The elastic constant C44, lattice parameter a and Debye temperature of crystals of space group P-4m2 that contain antimony from calculation

The calculations used r2SCAN as implemented in VASP. They were carried out for 8 crystals of space group P-4m2 that contain antimony. The table gives the resulting elastic constant C44, lattice parameter a and Debye temperature. The results do not establish that all of these crystals can be made. Several may exist only on paper.

\begin{tabular}{lrrr}
\hline
crystal & C44 (GPa) & a (Å) & elastic Debye temperature (K) \\
\hline
B2SbAs & 125.5 & 3.55 & 566.78 \\
In3AuSb2Te2 & 24.6 & 4.61 & 176.00 \\
In3AgSb2Te2 & 23.0 & 4.61 & 180.10 \\
In2SbAs & 31.9 & 4.48 & 220.29 \\
In4Sb3As & 30.5 & 4.56 & 211.39 \\
InAlSb2 & 34.6 & 4.50 & 243.22 \\
Al2GaInSb4 & 36.7 & 4.43 & 258.27 \\
In2BiSb & 24.6 & 4.71 & 172.06 \\
\hline
\end{tabular}

Crystals with a higher Debye temperature mostly have a higher elastic constant C44 as well. In3AgSb2Te2 does not fit this pattern when set beside In2BiSb. Its Debye temperature is higher, 180.10 K against 172.06 K. Its elastic constant C44 is lower, 23.0 GPa against 24.6 GPa.